# Results on lattice parameter a, bulk modulus, formation energy and estimated Vickers hardness for crystals of space group Pm that contain phosphorus

The following table gives calculated values for 16 crystals of space group Pm that contain phosphorus. The lattice parameter a, bulk modulus, formation energy and estimated Vickers hardness were computed with PET-OMAD-S, and all runs were performed with UPET.

| crystal | a (Å) | bulk modulus (GPa) | formation energy (eV/atom) | estimated Vickers hardness (GPa) |
|---|---|---|---|---|
| AlIn7Sb3As2P3 | 7.489 | 52.96 | -0.15 | 3.66 |
| In8As7P | 7.426 | 55.26 | -0.20 | 4.00 |
| In2AsP | 7.327 | 58.92 | -0.20 | 4.22 |
| AlGa3Sb3P | 7.289 | 54.50 | -0.15 | 4.30 |
| Al5In3Sb3As2P3 | 7.252 | 58.72 | -0.23 | 4.23 |
| AlIn5As3P3 | 7.245 | 61.18 | -0.24 | 4.37 |
| Al7InSb3As2P3 | 7.132 | 62.45 | -0.29 | 4.76 |
| Al8Sb3As2P3 | 7.065 | 64.62 | -0.32 | 5.09 |
| Ga5InAs4P2 | 6.940 | 65.89 | -0.30 | 5.44 |
| Al8As7P | 6.920 | 69.24 | -0.45 | 5.58 |
| Ga4SbAsP2 | 6.915 | 66.20 | -0.27 | 5.61 |
| Al3GaSbAs2P | 6.654 | 64.27 | -0.32 | 5.12 |
| Ga7BP8 | 6.172 | 86.83 | -0.35 | 8.01 |
| GaIn3SbAs2P | 6.056 | 53.92 | -0.17 | 3.80 |
| Al2Ga2PN3 | 5.406 | 143.18 | -0.71 | 9.54 |
| Al2GaBP2N2 | 5.355 | 137.98 | -0.59 | 11.15 |

The highest estimated Vickers hardness in the table belongs to Al2GaBP2N2 (11.15 GPa), the lowest to AlIn7Sb3As2P3 (3.66 GPa). In general, the higher the estimated Vickers hardness, the higher the bulk modulus, with some exceptions. AlGa3Sb3P and In2AsP form an exception: the higher estimated Vickers hardness belongs to AlGa3Sb3P (4.30 GPa, compared with 4.22 GPa), whereas its bulk modulus (54.50 GPa) is lower than that of In2AsP (58.92 GPa). Averaged over the 12 crystals that contain arsenic, the estimated Vickers hardness is 4.66 GPa. For the remaining crystals the mean is 8.25 GPa.